The table below lists the net spin moment per atom and lattice parameter a of 10 crystals of space group P3m1. All values were calculated with PBE+D3(BJ) in the unnamed code.

\begin{tabular}{lrr}
\hline
crystal & net moment per atom (μB) & a (Å) \\
\hline
NaIn2CuI8 & 0.0 & 4.17 \\
Ta3VTe8 & 0.1 & 3.63 \\
VSnS4 & 0.2 & 3.47 \\
Nb3VSe8 & 0.1 & 3.40 \\
V2Te2SeS & 0.3 & 3.38 \\
Ti2V2SeS7 & 0.1 & 3.28 \\
VPSe2S2 & 0.1 & 3.20 \\
ReW3Se2S6 & 0.0 & 3.20 \\
VWSeS3 & 0.1 & 3.18 \\
ReMoSeS3 & 0.0 & 3.14 \\
\hline
\end{tabular}

The lattice parameter a spans a range from 3.14 Å for ReMoSeS3 up to 4.17 Å for NaIn2CuI8. These are the smallest and largest values in the table. Sorting the crystals by lattice parameter a does not bring any order into the net spin moment per atom. In this table, the two properties are not clearly related. Taking the mean lattice parameter a over the 7 crystals that contain selenium gives 3.25 Å. For the remaining crystals, the mean is 3.76 Å.